### Computed maximum zone-centre phonon frequency without LO shift, formation energy and density for a set of crystals of three elements

We calculated the maximum zone-centre phonon frequency without LO shift, formation energy and density of 9 crystals of three elements with PET-OMat-S as implemented in UPET, and the values are collected in the table.

| crystal | structure | max. phonon at Γ, no LO shift (cm⁻¹) | formation energy (eV/atom) | density (g/cm³) |
|---|---|---|---|---|
| Ba4GeBr4 | P-43m | 120 | -1.579 | 3.57 |
| TiIn6W | C2/m | 176 | 0.257 | 9.05 |
| La2AlAg5 | R-3m | 186 | -0.228 | 7.69 |
| Mn2TeSe | R-3m | 187 | -0.212 | 6.07 |
| CuSbS2 | R-3m | 245 | -0.095 | 5.45 |
| CrFe2Ni | P4mm | 305 | 0.064 | 8.24 |
| Mn2HgSi | P4/mmm | 313 | 0.030 | 9.88 |
| BeAgP | P4/nmm | 543 | -0.059 | 5.62 |
| Nb4VN5 | C2/m | 583 | -0.933 | 7.67 |

When the crystals were compared pairwise, the one with the higher formation energy usually also had the higher density. Compared with Nb4VN5, CuSbS2 had a higher formation energy (-0.095 eV/atom against -0.933 eV/atom) but a lower density (5.45 g/cm³ against 7.67 g/cm³), contrary to the trend. BeAgP and La2AlAg5 also ran counter to the tendency, in that BeAgP had a higher formation energy than La2AlAg5 (-0.059 eV/atom and -0.228 eV/atom, respectively) but a density that was lower (5.62 g/cm³ compared with 7.69 g/cm³). The highest density in the set belonged to Mn2HgSi, at 9.88 g/cm³, while Ba4GeBr4 had the lowest density, at 3.57 g/cm³.